# Calculated maximum shift of a host atom and defect formation energy of point defects in crystals that contain antimony

The following table summarises the maximum shift of a host atom and defect formation energy obtained so far for 15 point defects in crystals that contain antimony. Every value comes from a calculation with MACE-MPA-0, run in MACE.

| crystal | crystal structure | defect | max. shift of a host atom (Å) | defect formation energy (eV) |
|---|---|---|---|---|
| Mg14AgSb | P-6m2 | Sb-on-Mg antisite (next to 2 Ag and 10 Mg), cell of 32 atoms | 0.047 | −0.32 |
| GeSb2Te3Se | – | Te-on-Se antisite, sheet, cell of 28 atoms | 0.115 | 0.19 |
| SnBiSbS4 | – | Bi-on-Sb antisite, sheet, cell of 28 atoms | 0.136 | −0.45 |
| GaSb | zinc blende | Ga-on-Sb antisite, cell of 32 atoms | 0.152 | 1.08 |
| Ga6Sb3AsP2 | Pm | Ga-on-P antisite (site 1 of 2), cell of 24 atoms | 0.153 | 1.18 |
| Al2In3Sb3As2 | Imm2 | In-on-Al antisite (next to 2 As and 2 Sb), cell of 30 atoms | 0.181 | 0.19 |
| Ga3InSb4 | P-4m2 | Sb-on-Ga antisite (site 1 of 2), cell of 32 atoms | 0.217 | 1.04 |
| AlInSbP | P-4m2 | P-on-Sb antisite, cell of 32 atoms | 0.223 | −0.58 |
| Al2SbAs | R3m | Sb-on-Al antisite (next to 1 As and 3 Sb), cell of 28 atoms | 0.237 | 1.40 |
| Al2GaSb3 | P3m1 | Ga vacancy (site 2 of 2), cell of 35 atoms | 0.272 | 1.62 |
| BeAuSb | Cmc2_1 | Au vacancy, cell of 23 atoms | 0.387 | 0.35 |
| Cu3SbS4 | I-42m | Cu-on-S antisite, cell of 32 atoms | 0.435 | 1.58 |
| In2SbP | R3m | In vacancy (next to 1 P and 3 Sb), cell of 31 atoms | 0.437 | 1.25 |
| Ga2SbAs | P3m1 | As vacancy (site 1 of 3), cell of 35 atoms | 0.659 | 2.55 |
| AlIn5Sb6 | Pmm2 | Sb vacancy (site 2 of 4), cell of 23 atoms | 0.801 | 2.41 |

There is a general tendency for the defect formation energy to be higher where the maximum shift of a host atom is larger, even if not every crystal follows it. The comparison between the P-on-Sb antisite in AlInSbP and the Ga-on-Sb antisite in GaSb runs the other way. Although the maximum shift of a host atom of the P-on-Sb antisite in AlInSbP is larger, at 0.223 Å against 0.152 Å, its defect formation energy is lower, at −0.58 eV against 1.08 eV. For the rest of the table the mean defect formation energy is 0.60 eV, whereas for the 5 crystals that contain gallium it is 1.49 eV. Defect energies are reported for neutral defects, with atoms exchanged against the pure elements.